**Computed mean nearest-neighbour distance, density and formation energy for a set of crystals that contain copper**

The table below lists the mean nearest-neighbour distance, density and formation energy of 13 crystals that contain copper, as calculated with r2SCAN in GPAW. Unlike the other columns, the mean atomic mass comes from the formula of each crystal rather than from the calculations.

\begin{tabular}{lrrrrr}
\hline
crystal & structure & mean nearest-neighbour distance (Å) & density (g/cm³) & mean atomic mass (u) & formation energy (eV/atom) \\
\hline
LaYCu2O4 & P2/m & 1.946 & 5.207 & 52.4 & -2.52 \\
Cu2ZnSnS4 & Ama2 & 2.306 & 4.550 & 54.9 & -0.50 \\
NaCu4Se2S2 & P3m1 & 2.367 & 5.077 & 55.5 & -0.43 \\
NaLiTiCu2Se4 & P-42m & 2.480 & 4.068 & 57.9 & -1.00 \\
CaCu5 & P6/mmm & 2.556 & 6.638 & 59.6 & -0.12 \\
ZnCu2PbS4 & Pmn2\_1 & 2.339 & 5.300 & 66.0 & -0.49 \\
KCu4Se3 & P4/mmm & 2.563 & 5.642 & 66.3 & -0.45 \\
GaCuSiSe4 & Aem2 & 2.318 & 4.832 & 68.2 & -0.50 \\
Cu5Mo & R-3c & 2.559 & 9.217 & 68.9 & 0.31 \\
Sc4Cu3Au & Im-3m & 2.845 & 6.642 & 70.9 & -0.44 \\
ZnCuTeS & R3m & 2.351 & 5.413 & 72.1 & -0.36 \\
Hf3Cu4As2 & P-62m & 2.528 & 11.231 & 104.4 & -0.52 \\
CuAuSn2 & P3m1 & 2.667 & 9.947 & 124.5 & -0.08 \\
\hline
\end{tabular}

Of the crystals in the table, Sc4Cu3Au has the largest mean nearest-neighbour distance, at 2.845 Å, and LaYCu2O4 the smallest mean nearest-neighbour distance, at 1.946 Å. Across the table, crystals with a larger mean nearest-neighbour distance mostly have a higher density as well, although the link is not strict. The comparison between NaLiTiCu2Se4 and LaYCu2O4 departs from this pattern, since NaLiTiCu2Se4 has the larger mean nearest-neighbour distance, 2.480 Å against 1.946 Å, while its density is lower, 4.068 g/cm³ against 5.207 g/cm³. A similar mean nearest-neighbour distance, 2.563 Å for KCu4Se3 and 2.559 Å for Cu5Mo, does not lead to a similar density here: the values are 5.642 g/cm³ and 9.217 g/cm³.